**Degree of spin polarisation near the Fermi level, maximum atomic spin moment and density of states near the Fermi level for crystals that contain rhenium**

The table below lists 7 crystals that contain rhenium with their degree of spin polarisation near the Fermi level, maximum atomic spin moment and density of states near the Fermi level. All values were calculated with PBE in Quantum ESPRESSO. We did not relax the structures with the same method. They had already been relaxed with PBEsol.

```
crystal        structure  degree of spin polarisation (%)  max. spin moment of an atom (μB)  DOS within 0.2 eV of the Fermi level (states/eV per atom)
Fe2ReSi          Heusler                             66.4                               1.2                                                      0.697
NiReBi      half-Heusler                             49.6                               1.6                                                      1.168
Fe3Pt2Re3           Amm2                             39.9                               1.8                                                      0.818
NiReGe      half-Heusler                             35.4                               0.7                                                      1.512
MnAl2RePb2         P-4m2                             32.5                               2.8                                                      0.363
MnAl2ReSn2         P-4m2                             31.9                               2.7                                                      0.341
Fe3Pd2Re3           Amm2                             16.5                               2.0                                                      0.904
```

Crystals with a higher density of states near the Fermi level tend to have a smaller maximum atomic spin moment, though not in every case. An example that breaks the pattern: Fe3Pd2Re3 (density of states near the Fermi level 0.904 states/eV per atom, maximum atomic spin moment 2.0 μB) and Fe2ReSi (density of states near the Fermi level 0.697 states/eV per atom, maximum atomic spin moment 1.2 μB). Although the density of states near the Fermi level of Fe3Pd2Re3 is higher, its maximum atomic spin moment is larger. Among these crystals, MnAl2RePb2 has the largest maximum atomic spin moment (2.8 μB) and NiReGe the smallest (0.7 μB).